**Computed mean nearest-neighbour distance, maximum zone-centre phonon frequency without LO shift and minimum optical phonon frequency for a set of crystals of space group Amm2**

Here we compare 10 crystals of space group Amm2 in terms of their mean nearest-neighbour distance, maximum zone-centre phonon frequency without LO shift and minimum optical phonon frequency. The values were computed with PBEsol, using VASP. The mean atomic mass column needs no calculation, since it is fixed by the formula of each crystal.

| crystal | mean nearest-neighbour distance (Å) | max. phonon at Γ, no LO shift (cm⁻¹) | mean atomic mass (u) | min. optical phonon at Γ (cm⁻¹) |
|---|---|---|---|---|
| BaZr2SnO6 | 2.133 | 716.72 | 53 | −89.8 |
| Ti2SnPbO6 | 1.956 | 692.22 | 52 | 20.2 |
| PdPtGe | 2.503 | 251.95 | 125 | 56.8 |
| Si3PbC4 | 1.925 | 854.34 | 42 | 118.5 |
| BaCaZr2O6 | 2.150 | 767.30 | 46 | −96.2 |
| Al4PN3 | 1.964 | 662.29 | 23 | 144.8 |
| Si3SnC4 | 1.915 | 833.81 | 31 | 152.3 |
| KLaZr2O6 | 2.180 | 748.89 | 46 | −31.7 |
| RbNbSe3 | 2.627 | 286.32 | 83 | 55.3 |
| SrCaSn2O6 | 2.124 | 767.26 | 46 | −89.2 |

The mean nearest-neighbour distance is largest for RbNbSe3 (2.627 Å) and smallest for Si3SnC4 (1.915 Å). On the whole, the mean atomic mass is higher in crystals whose mean nearest-neighbour distance is larger, although not in every case. One exception is BaCaZr2O6: its mean nearest-neighbour distance of 2.150 Å is larger than that of Ti2SnPbO6 (1.956 Å), but its mean atomic mass, 46 u, is lower than the 52 u of Ti2SnPbO6. One point about the table is easily missed by newcomers: a negative frequency denotes an imaginary one, and an imaginary frequency means the structure cannot be stable in this form.